# Table of crystals that contain germanium with their computed volume per atom, formation energy and density

Each row is one of 10 crystals that contain germanium, and the columns give the volume per atom, formation energy and density. The numbers are calculated, using PET-MAD-S 1.6 as implemented in UPET 0.3.1. Keep in mind that a calculation of this kind cannot show whether each of these crystals can actually be made. Some of them exist only on paper.

| crystal | volume per atom (Å³) | formation energy (eV/atom) | density (g/cm³) |
|---|---|---|---|
| PtGe2 (Pnnm) | 17.81 | -0.33 | 10.576 |
| VGe2 (I4/mmm) | 14.31 | -0.04 | 7.590 |
| GePb (wurtzite) | 32.22 | 0.25 | 7.211 |
| Ge4Sn (C2/m) | 25.34 | 0.03 | 5.364 |
| MgGe2SnN4 (Cm) | 13.33 | -0.18 | 5.359 |
| SiGe4Sn3 (P-43m) | 26.85 | 0.05 | 5.216 |
| ZrHfSi3GeN8 (Pm) | 12.42 | -1.05 | 5.144 |
| CsLaAl2Ge2 (Pmm2) | 27.18 | -0.29 | 4.797 |
| BaAlGeH (P3m1) | 21.52 | -0.64 | 4.591 |
| Si2GeN4 (I-42d) | 10.06 | -0.86 | 4.357 |

The formation energy spans from -1.05 eV/atom for ZrHfSi3GeN8 up to 0.25 eV/atom for GePb. Roughly speaking, the crystals that have the larger volume per atom are also the ones with the higher formation energy, though there are exceptions. BaAlGeH and MgGe2SnN4 go against the trend. BaAlGeH has the larger volume per atom of the two (21.52 Å³ versus 13.33 Å³), but its formation energy of -0.64 eV/atom is lower than the -0.18 eV/atom we get for MgGe2SnN4. Look also at CsLaAl2Ge2 and VGe2. Here CsLaAl2Ge2 has the larger volume per atom, 27.18 Å³ against 14.31 Å³, while its formation energy, at -0.29 eV/atom, is lower than that of VGe2, which is -0.04 eV/atom.